Crystals that contain chlorine compared by shear modulus, Debye temperature and formation energy

The table lists shear modulus, Debye temperature and formation energy for 9 crystals that contain chlorine. All values were calculated with PBEsol in the unnamed plane-wave code.

| crystal | shear modulus (GPa) | elastic Debye temperature (K) | formation energy (eV/atom) |
|---|---|---|---|
| PdPtCl4 (Pc) | 4 | 107.93 | -0.4808 |
| Cs4ZrGeCl12 (R-3m) | 6 | 140.44 | -1.7982 |
| Cs2GePbCl6 (Fm-3m) | 12 | 184.81 | -1.4824 |
| Ba4Cl5F3 (Pm) | 12 | 187.05 | -3.0910 |
| LiCuBrCl (P3m1) | 9 | 191.33 | -1.0310 |
| Cs2AuPCl6 (P4/mmm) | 14 | 201.88 | -1.1083 |
| CuBiPCl (Pmn2_1) | 20 | 208.38 | -0.2263 |
| K2Na4MnCl8 (I4/mmm) | 10 | 245.51 | -1.7071 |
| Ac4BrCl3O4 (I4mm) | 34 | 253.03 | -3.1999 |

At the top of the Debye temperature range is Ac4BrCl3O4, with 253.03 K. At the bottom is PdPtCl4, with 107.93 K. Sorting by Debye temperature roughly sorts by shear modulus too. The crystals with a higher Debye temperature mostly show a higher shear modulus. Not every pair fits. For LiCuBrCl, the Debye temperature is 191.33 K, higher than the 184.81 K of Cs2GePbCl6. Its shear modulus of 9 GPa is lower than the 12 GPa of Cs2GePbCl6.